### Computed minimum optical phonon frequency and elastic constant C44 for crystals that contain silicon

Each row holds one of 10 crystals that contain silicon, together with its minimum optical phonon frequency and elastic constant C44. The values come from PBE+D3(BJ) calculations run in VASP 6.6.1.

| crystal | structure | min. optical phonon at Γ (cm⁻¹) | C44 (GPa) |
|---|---|---|---|
| SiPbCl6 | P312 | −39.6 | 0 |
| SiPbS4 | P-4m2 | 29.0 | 11 |
| Mg2SiSe6S | R3 | 35.4 | 12 |
| SiGeS4 | P-4m2 | 42.6 | 12 |
| SiSeS | P3m1 | 177.6 | 12 |
| V2MoSiO10 | P-4 | 117.2 | 25 |
| SiS2 | I-42d | 126.8 | 40 |
| MgSiN2 | R3m | 200.5 | 56 |
| ZnSiN2 | P3m1 | 161.5 | 73 |
| HfSiSe | P4/nmm | 97.2 | 100 |

Across the table, a higher elastic constant C44 is mostly found in crystals whose minimum optical phonon frequency is higher. For SiSeS and HfSiSe the tendency is reversed: minimum optical phonon frequency 177.6 cm⁻¹ against 97.2 cm⁻¹, elastic constant C44 12 GPa against 100 GPa, so SiSeS has the higher minimum optical phonon frequency but the lower elastic constant C44. The highest minimum optical phonon frequency in the table belongs to MgSiN2, at 200.5 cm⁻¹, and the lowest to SiPbCl6, at −39.6 cm⁻¹. Where the table gives a negative phonon frequency, read it as imaginary. This indicates that the structure, in the form used here, is not stable.